Computed change in volume per atom, substitution energy and distance to the site's neighbours of phosphorus-doped crystals that contain selenium

Listed below are 9 phosphorus-doped crystals that contain selenium. For each, the change in volume per atom, substitution energy and distance to the site's neighbours were obtained by calculation with PET-OMat-S in UPET 0.3.1.

| crystal | crystal structure | defect | change in volume (%) | substitution energy (eV) | mean distance to neighbours (Å) |
|---|---|---|---|---|---|
| KNaSe | half-Heusler | P-doped, cell of 24 atoms | 0.059 | 3.1 | 3.168 |
| MgCdSeS | R3m | P-doped, cell of 28 atoms | 0.880 | 2.1 | 2.501 |
| Zn4SeS3 | Amm2 | P-doped, cell of 32 atoms | -0.385 | 1.6 | 2.288 |
| Cd4Hg2Se5S | P3m1 | P-doped, cell of 36 atoms | -0.434 | 1.5 | 2.503 |
| Zn6Se5S | P3m1 | P-doped, cell of 48 atoms | 0.353 | 1.5 | 2.317 |
| ZnSe | wurtzite | P-doped, +2% biaxial strain in the (0001) plane, cell of 36 atoms | -0.184 | 1.3 | 2.327 |
| CdPbTeSe | R3m | P-doped, +3% biaxial strain in the (0001) plane, cell of 28 atoms | -1.038 | 1.2 | 2.804 |
| Mg2Zn2Te3Se | Pm | P-doped, +2% biaxial strain in the (001) plane, cell of 32 atoms | -1.223 | 1.1 | 2.412 |
| Cd2TeSe | P-4m2 | P-doped, −2.4% biaxial strain in the (001) plane, cell of 32 atoms | -1.417 | 1.0 | 2.505 |

The change in volume per atom and the substitution energy tend to rise together across the table. A counterexample is provided by P-doped Zn6Se5S and P-doped Zn4SeS3. The change in volume per atom is 0.353 % for P-doped Zn6Se5S and -0.385 % for P-doped Zn4SeS3, so that of P-doped Zn6Se5S is larger. The substitution energy is 1.5 eV for P-doped Zn6Se5S and 1.6 eV for P-doped Zn4SeS3, so that of P-doped Zn6Se5S is lower. The defect energies are for neutral defects, with atoms exchanged with the pure elements.